**Calculated density and volume per atom for crystals of space group C2/m**

Here are 12 crystals of space group C2/m with their density and volume per atom, calculated with MACE-MPA-0 using MACE. Only the mean atomic mass is not a result of the calculations, since it follows from the formula.

```
crystal      mean atomic mass (u)  density (g/cm³)  volume per atom (Å³)
Si4C                           25            2.595                  15.9
Ca10ZnCdO12                    32            3.884                  13.7
MnGeS2                         48            4.194                  19.0
LiNiO2                         24            4.630                   8.8
ZrTi3N4                        36            5.869                  10.3
Zr2Ti3N5                       40            6.121                  10.7
Al2Cu3                         49            6.263                  13.0
Sr2HfTaO6                      63            7.672                  13.6
FeNi                           57            8.320                  11.4
TaMo5N6                        62           10.145                  10.2
Hf5C5O2                        82           11.291                  12.1
ZrTa3C4                        85           12.236                  11.6
```

Where the density is higher, the mean atomic mass tends to be higher too. Against this, LiNiO2 has a higher density than Ca10ZnCdO12 (4.630 g/cm³ against 3.884 g/cm³), while its mean atomic mass is lower: 24 u against 32 u. Because density is mean atomic mass over volume per atom, the larger volume per atom of Ca10ZnCdO12 (13.7 Å³, against 8.8 Å³ for LiNiO2) outweighs its heavier atoms. That is why Ca10ZnCdO12 is the less dense one. Comparing ZrTi3N4 with MnGeS2 also breaks the pattern. With 5.869 g/cm³, ZrTi3N4 has the higher density of the two (against 4.194 g/cm³ for MnGeS2), while its mean atomic mass of 36 u is lower than the 48 u of MnGeS2. It may look odd that MnGeS2 is less dense than ZrTi3N4 when its atoms are heavier. They just take up more room, 19.0 Å³ per atom against 10.3 Å³, and density is mass divided by that volume. On average, the density is 10.018 g/cm³ for the 3 crystals that contain tantalum and 5.907 g/cm³ for the others.